## On the density of states near the Fermi level and lattice parameter a of crystals of space group P4/nmm that contain germanium

We calculated the density of states near the Fermi level and lattice parameter a of 9 crystals of space group P4/nmm that contain germanium with r2SCAN in VASP. The table reports the results. The mean atomic mass is not a result of the calculations. It follows directly from the formula.

<table>
<tr><th>crystal</th><th>DOS within 0.2 eV of the Fermi level (states/eV per atom)</th><th>a (Å)</th><th>mean atomic mass (u)</th></tr>
<tr><td>Be2CdGe2</td><td>0.2</td><td>3.91</td><td>55</td></tr>
<tr><td>HfPdGe</td><td>0.7</td><td>4.04</td><td>119</td></tr>
<tr><td>NiPdGe</td><td>0.2</td><td>3.61</td><td>79</td></tr>
<tr><td>ZrCuGe2</td><td>0.4</td><td>3.79</td><td>75</td></tr>
<tr><td>Cu2Ge</td><td>0.3</td><td>3.70</td><td>67</td></tr>
<tr><td>TaPtGe</td><td>0.6</td><td>3.92</td><td>150</td></tr>
<tr><td>BaTiGe</td><td>1.2</td><td>4.30</td><td>86</td></tr>
<tr><td>PdSiGe</td><td>0.6</td><td>3.67</td><td>69</td></tr>
<tr><td>PdWGe</td><td>0.6</td><td>3.81</td><td>121</td></tr>
</table>

Crystals with a higher density of states near the Fermi level tend to have a larger lattice parameter a as well. Compare PdSiGe with Be2CdGe2. The density of states near the Fermi level is 0.6 states/eV per atom for PdSiGe and 0.2 states/eV per atom for Be2CdGe2. The lattice parameter a, however, is 3.67 Å for PdSiGe and 3.91 Å for Be2CdGe2, so it is smaller for PdSiGe.